# Values of mean nearest-neighbour distance and maximum atomic spin moment for films with (11-20) faces

Here you'll find 10 films with (11-20) faces. For each, the mean nearest-neighbour distance and maximum atomic spin moment were calculated with PBEsol in Quantum ESPRESSO 7.5.

```
crystal	crystal structure	film	mean nearest-neighbour distance (Å)	max. spin moment of an atom (μB)
CoPdO2(11-20)	R-3m	8.4 Å	1.8845	1.4
CoRh(11-20)	R-3m	3.9 Å	2.4028	2.1
MnHgSeS(11-20)	P3m1	6.2 Å	2.3875	4.0
MgNiO2(11-20)	R-3m	6.0 Å	1.9938	1.3
KCrS2(11-20)	R-3m	3.6 Å	2.4925	2.5
NiPd(11-20)	R-3m	6.6 Å	2.4815	0.9
FeCu(11-20)	R-3m	7.4 Å	2.4061	2.8
NiCu(11-20)	WC type	6.2 Å	2.3836	0.5
CoPd(11-20)	R-3m	6.6 Å	2.4715	2.0
FeCo(11-20)	R-3m	3.7 Å	2.3416	2.8
```

At 4.0 μB, the maximum atomic spin moment of MnHgSeS(11-20) is the largest maximum atomic spin moment here. The smallest maximum atomic spin moment is that of NiCu(11-20), at 0.5 μB. Sorting by maximum atomic spin moment doesn't bring the mean nearest-neighbour distance into any clear order here. The mean maximum atomic spin moment is 0.9 μB across the 3 crystals that contain nickel, compared with 2.5 μB across the others.